Calculated values: outward shift of the neighbours and maximum shift of a host atom of point defects in crystals that contain germanium

The following 12 point defects in crystals that contain germanium are shown with outward shift of the neighbours and maximum shift of a host atom. The calculations used PBEsol and were run in GPAW 26.7.0.

<table>
<tr><th>crystal</th><th>crystal structure</th><th>defect</th><th>mean outward shift of neighbours (Å)</th><th>max. shift of a host atom (Å)</th></tr>
<tr><td>Ge5Sn3</td><td>P3m1</td><td>Sn vacancy (site 2 of 3), cell of 31 atoms</td><td>-0.510</td><td>0.52</td></tr>
<tr><td>Si3Ge</td><td>P3m1</td><td>Ge vacancy (site 1 of 3), cell of 47 atoms</td><td>-0.337</td><td>0.37</td></tr>
<tr><td>SiGe</td><td>Imm2</td><td>Ge vacancy (next to 2 Ge and 2 Si), cell of 31 atoms</td><td>-0.321</td><td>0.39</td></tr>
<tr><td>Si7GeSn4</td><td>Pm</td><td>Sn vacancy (site 3 of 4), cell of 23 atoms</td><td>-0.254</td><td>0.82</td></tr>
<tr><td>Si2GeSn</td><td>R3m</td><td>Ge-on-Sn antisite, cell of 28 atoms</td><td>-0.134</td><td>0.14</td></tr>
<tr><td>SiGe5N8</td><td>I-4</td><td>N vacancy (next to 3 Ge), cell of 27 atoms</td><td>-0.124</td><td>0.22</td></tr>
<tr><td>GeSn2Se4S2</td><td>–</td><td>Ge-on-Sn antisite (next to 3 S and 3 Se), sheet, cell of 27 atoms</td><td>-0.117</td><td>0.14</td></tr>
<tr><td>Mo3Ge</td><td>Pm-3n</td><td>Mo vacancy, cell of 31 atoms</td><td>-0.040</td><td>0.11</td></tr>
<tr><td>Si4Ge5Sn</td><td>Imm2</td><td>Si-on-Ge antisite (site 2 of 5), cell of 30 atoms</td><td>-0.039</td><td>0.04</td></tr>
<tr><td>Ge7Sn</td><td>P3m1</td><td>Sn-on-Ge antisite (site 2 of 7), cell of 32 atoms</td><td>0.110</td><td>0.16</td></tr>
<tr><td>Ge3Sn</td><td>P6_3mc</td><td>Sn-on-Ge antisite (next to 1 Ge and 3 Sn), cell of 32 atoms</td><td>0.113</td><td>0.15</td></tr>
<tr><td>Ge3Sn3N8</td><td>R-3m</td><td>Ge vacancy (6-fold site), cell of 27 atoms</td><td>0.117</td><td>0.12</td></tr>
</table>

At 0.82 Å, the maximum shift of a host atom of the Sn vacancy in Si7GeSn4 is the largest here. The maximum shift of a host atom of the Si-on-Ge antisite in Si4Ge5Sn, 0.04 Å, is the smallest. Most pairs of crystals follow one pattern. The one with the larger maximum shift of a host atom has the smaller outward shift of the neighbours. An exception is the Sn-on-Ge antisite in Ge3Sn. It has a larger maximum shift of a host atom than the Mo vacancy in Mo3Ge (0.15 Å and 0.11 Å), yet a larger outward shift of the neighbours (0.113 Å and -0.040 Å).